**Formation energy and mean nearest-neighbour distance in crystals that contain tungsten**

Below are formation energy and mean nearest-neighbour distance for 14 crystals that contain tungsten. All values come from PBEsol calculations run in the unnamed plane-wave code.

| crystal | formation energy (eV/atom) | mean nearest-neighbour distance (Å) |
|---|---|---|
| TiWC2 (P-4m2) | 0.076 | 2.009 |
| Nb5Co4W (P4/mmm) | -0.025 | 2.646 |
| V2W (cubic Laves) | -0.051 | 2.588 |
| NiPtW2 (Pmmm) | -0.083 | 2.604 |
| Ta4W5 (P-3m1) | -0.114 | 2.732 |
| TiAl2W3C2 (P-6m2) | -0.265 | 2.270 |
| GaW4Se8 (F-43m) | -0.462 | 2.448 |
| W2MoSi6 (Fmmm) | -0.502 | 2.589 |
| MgWN2 (P6_3/mmc) | -1.054 | 2.124 |
| W2S3O3 (Cmm2) | -1.069 | 1.973 |
| MgMnW2O8 (P2) | -2.243 | 1.883 |
| Nb3WO8 (C2/m) | -2.425 | 1.998 |
| HfWO5 (Pmc2_1) | -2.494 | 1.843 |
| Lu2WMoO8 (Immm) | -2.637 | 1.973 |

TiWC2 and Lu2WMoO8 mark the two ends of the range in formation energy, with 0.076 eV/atom and -2.637 eV/atom. Most crystals with a larger mean nearest-neighbour distance also have a higher formation energy, with some exceptions. W2MoSi6 and TiWC2 go against this. W2MoSi6 has the larger mean nearest-neighbour distance (2.589 Å against 2.009 Å), yet its formation energy, -0.502 eV/atom, is lower than that of TiWC2, 0.076 eV/atom. TiWC2 and Nb3WO8 nearly match in mean nearest-neighbour distance (2.009 Å and 1.998 Å), whereas their formation energies stand clearly apart at 0.076 eV/atom and -2.425 eV/atom.